### Exercise: band gaps for crystals of space group C2

We look at 9 crystals of space group C2. The table gives their band gaps. The values were calculated in SIESTA with PBEsol. The structures used here come from an earlier relaxation with PBE. The mean atomic mass needs no calculation of the crystal. The formula is enough. With PBEsol, calculated band gaps usually come out smaller than measured ones.

```
crystal     mean atomic mass (u)  band gap (eV)
ZrHf2CN2                    81.4           0.00
Au10SnBi                   191.4           0.00
ZrWS4                       67.2           0.00
Zr6NbGeO16                  40.4           0.00
Al6Sb2AsP3                  47.8           0.69
CsCrP2Se7                   72.7           0.76
Mg2SiSnAs4                  61.9           0.82
Mg2SiSnP4                   39.9           1.55
Mg2SiSnN4                   31.4           2.15
```

Going down the group in Mg2SiSnN4 2.15 eV, Mg2SiSnP4 1.55 eV, Mg2SiSnAs4 0.82 eV, the band gap falls step by step. Crystals with a larger band gap mostly have a lower mean atomic mass.

Not every pair follows the trend. Take CsCrP2Se7 and Zr6NbGeO16, with a band gap of 0.76 eV and 0.00 eV. The mean atomic mass values are 72.7 u and 40.4 u. So the mean atomic mass of CsCrP2Se7 is higher, against the trend. Take the 3 crystals that contain magnesium. Their band gap is 1.51 eV on average. The remaining crystals average 0.24 eV.